The maximum gap near the Fermi level and maximum shift of a host atom of point defects in crystals that contain aluminium

This section treats 15 point defects in crystals that contain aluminium. The table gives their maximum gap near the Fermi level and maximum shift of a host atom, each computed with PBE in GPAW.

| crystal | crystal structure | defect | max. gap near the Fermi level (eV) | max. shift of a host atom (Å) |
|---|---|---|---|---|
| AlGaAg2Te4 | I-4 | Al interstitial, cell of 33 atoms | 0.8 | 2.836 |
| AlGa3In2As6 | C2 | In vacancy (site 2 of 2), cell of 35 atoms | 0.4 | 0.719 |
| AlN | I4/mmm | N interstitial, −2% biaxial strain in the (001) plane, cell of 33 atoms | 3.4 | 0.641 |
| AlInAs2 | P-4m2 | As vacancy, cell of 31 atoms | 0.8 | 0.558 |
| AlH3 | Fd-3m | Al vacancy, cell of 63 atoms | 2.1 | 0.370 |
| AlGa2As3 | P3m1 | Ga vacancy (site 1 of 2), cell of 23 atoms | 0.5 | 0.269 |
| AlInO3 | P6_3/mmc | Al vacancy, cell of 29 atoms | 2.2 | 0.256 |
| YAl2InN4 | P-42m | Al-on-Y antisite, cell of 32 atoms | 1.3 | 0.250 |
| Al3As2P | Imm2 | Al interstitial, cell of 31 atoms | 0.6 | 0.242 |
| Ba3AlAs3 | Cmce | As-on-Al antisite, cell of 28 atoms | 0.4 | 0.163 |
| ScAlInN3 | P3m1 | H interstitial, cell of 25 atoms | 1.7 | 0.158 |
| AlAs | wurtzite | As-on-Al antisite, cell of 36 atoms | 0.8 | 0.134 |
| AlGaInAs3 | Cm | In-on-Ga antisite, cell of 36 atoms | 0.4 | 0.133 |
| Al2AsP | P3m1 | Li interstitial, cell of 37 atoms | 1.7 | 0.119 |
| GaAlAs2 | C2 | Ga-on-Al antisite (site 2 of 2), cell of 36 atoms | 0.8 | 0.014 |

Across the table, the maximum shift of a host atom and the maximum gap near the Fermi level vary without a recognizable pattern. Among these crystals, the Al interstitial in AlGaAg2Te4 has the largest maximum shift of a host atom, 2.836 Å, and the Ga-on-Al antisite in GaAlAs2 the smallest, 0.014 Å.